Calculations with PET-OMat-S in UPET provide the distance to the site's neighbours and substitution energy of the 13 point defects in crystals that contain gallium gathered in the table below.

| crystal | crystal structure | defect | mean distance to neighbours (Å) | substitution energy (eV) |
|---|---|---|---|---|
| GaN | zinc blende | Si-doped, cell of 32 atoms | 1.799 | -1.14 |
| Ga2SbAs | P-4m2 | Se-doped, cell of 32 atoms | 2.626 | -0.63 |
| GaIn2Sb3 | P3m1 | Mg-doped, cell of 24 atoms | 2.829 | -0.07 |
| Sc4GaPt3 | R-3m | Si-doped, cell of 32 atoms | 3.054 | 0.07 |
| Be4GaRe | F-43m | Ge-doped, cell of 48 atoms | 2.608 | 0.19 |
| Al3Ga2InP6 | Cm | Zn-doped, cell of 36 atoms | 2.377 | 0.63 |
| Ti2Ga | P6_3/mmc | Zn-doped, cell of 36 atoms | 2.828 | 0.85 |
| AlGaB2N4 | Cm | Mg-doped, cell of 32 atoms | 1.947 | 0.99 |
| AlGaIn2Sb4 | R3m | Si-doped, cell of 32 atoms | 2.699 | 1.05 |
| Ga2TeSe2 | I4_1md | Bi-doped, cell of 30 atoms | 2.753 | 1.22 |
| Sc2AlGaO6 | R3 | Ge-doped, cell of 40 atoms | 1.958 | 1.37 |
| AlGaAg2O4 | P-3m1 | Si-doped, cell of 32 atoms | 1.859 | 1.65 |
| GaP | wurtzite | Pb-doped, cell of 36 atoms | 2.617 | 1.93 |

The highest substitution energy in the table belongs to Pb-doped GaP and the lowest to Si-doped GaN, the two values being 1.93 eV and -1.14 eV. The distance to the site's neighbours and the substitution energy of these crystals do not appear to be related in any clear way. Se-doped Ga2SbAs and Pb-doped GaP have nearly the same distance to the site's neighbours, 2.626 Å and 2.617 Å, but their substitution energies differ clearly, at -0.63 eV and 1.93 eV.

The energies of the defects, all of them neutral, are stated for atoms exchanged with the pure elements.